Data brief on crystals of four elements: effective hole mass, effective electron mass and band gap

This brief covers 8 crystals of four elements. The effective hole mass, effective electron mass and band gap in the table come from my optB88-vdW calculations in SIESTA. The crystal structures were relaxed beforehand with r2SCAN.

| crystal | hole mass (mₑ) | electron mass (mₑ) | band gap (eV) |
|---|---|---|---|
| Cd3TeSeS (Imm2) | 0.160 | 0.060 | 0.508 |
| YScAlN3 (C2/m) | 0.411 | 0.304 | 0.380 |
| Y2Sc5InN8 (Pm) | 0.446 | 0.260 | 0.440 |
| Ba3Sr2CaO6 (P-62m) | 0.876 | 0.611 | 2.684 |
| Ba3ZrTi2O9 (P4/mmm) | 1.256 | 0.655 | 1.777 |
| SrTiAl2O6 (R32) | 1.323 | 1.459 | 1.887 |
| Si2GeSnO8 (P3) | 2.401 | 1.138 | 3.638 |
| TiSiSn2O8 (P3m1) | 2.777 | 0.727 | 2.890 |

For effective hole mass, the range runs from 0.160 mₑ for Cd3TeSeS up to 2.777 mₑ for TiSiSn2O8. On the whole, the effective hole mass follows the effective electron mass: a larger effective electron mass mostly comes with a larger effective hole mass. SrTiAl2O6 and TiSiSn2O8 do not fit the tendency. With 1.459 mₑ against 0.727 mₑ, SrTiAl2O6 has the larger effective electron mass, while its effective hole mass of 1.323 mₑ is smaller than the 2.777 mₑ of TiSiSn2O8.